**Mean nearest-neighbour distance and elastic constant C44 in a set of crystals of space group R-3m**

For 11 crystals of space group R-3m, the mean nearest-neighbour distance and elastic constant C44 were calculated with MACE-MPA-0, using MACE 0.3.16, and are listed in the table.

```
crystal     mean nearest-neighbour distance (Å)  C44 (GPa)
Lu2BiAs                                  2.9254      52.08
CoNiRu2                                  2.5839     120.09
CsLi6BiO6                                2.1144      51.43
LiAg3O2                                  1.9617       8.88
MgZnSe2                                  2.7017      29.46
Lu4MgZnPd2                               2.9891      23.80
Sc2AsO                                   2.4510      63.17
Ce2AsP                                   2.9216      63.58
Ti2AsC                                   2.2801      94.31
Co4Ag3Pd                                 2.7102      48.90
Al4Rh                                    2.6402      35.41
```

No clear trend links the mean nearest-neighbour distance to the elastic constant C44 in the data shown. At 120.09 GPa, the elastic constant C44 of CoNiRu2 is the highest in the set. At the other end is LiAg3O2, with 8.88 GPa.